# Volume per atom and density of crystals with the half-Heusler structure that contain platinum

This table reports the volume per atom and density of 13 crystals with the half-Heusler structure that contain platinum, calculated with PBEsol using VASP. Unlike the other columns, the mean atomic mass comes from the formula alone, not from the calculations.

```
crystal,mean atomic mass (u),volume per atom (Å³),density (g/cm³)
PtSiC,78.39,13.3,9.781
YPtSb,135.25,23.2,9.686
ScPtSb,120.60,21.0,9.553
PtIrGe,153.31,15.9,16.053
HgPtSn,171.46,21.9,12.980
GaCdPt,125.74,19.4,10.778
CePtBi,181.39,25.8,11.686
VPtSi,91.37,15.9,9.526
ScPtBi,149.67,22.3,11.122
NbPtSi,105.36,17.5,9.992
NiCuPt,105.77,14.2,12.344
TiPtPb,150.05,20.4,12.202
TaPtSi,134.71,17.5,12.763
```

There is a general tendency for the volume per atom to be larger where the mean atomic mass is higher. One deviation concerns PtIrGe and ScPtSb, where the mean atomic mass is higher for PtIrGe (153.31 u, compared with 120.60 u for ScPtSb) but the volume per atom of PtIrGe (15.9 Å³) is smaller than that of ScPtSb (21.0 Å³). Across the table, the volume per atom ranges from 13.3 Å³ for PtSiC to 25.8 Å³ for CePtBi. For YPtSb and TaPtSi, the mean atomic mass is nearly identical (135.25 u and 134.71 u), whereas the volume per atom differs markedly (23.2 Å³ and 17.5 Å³). Averaged over the 4 entries that contain silicon, the volume per atom is 16.1 Å³, whereas the remaining crystals average 20.5 Å³.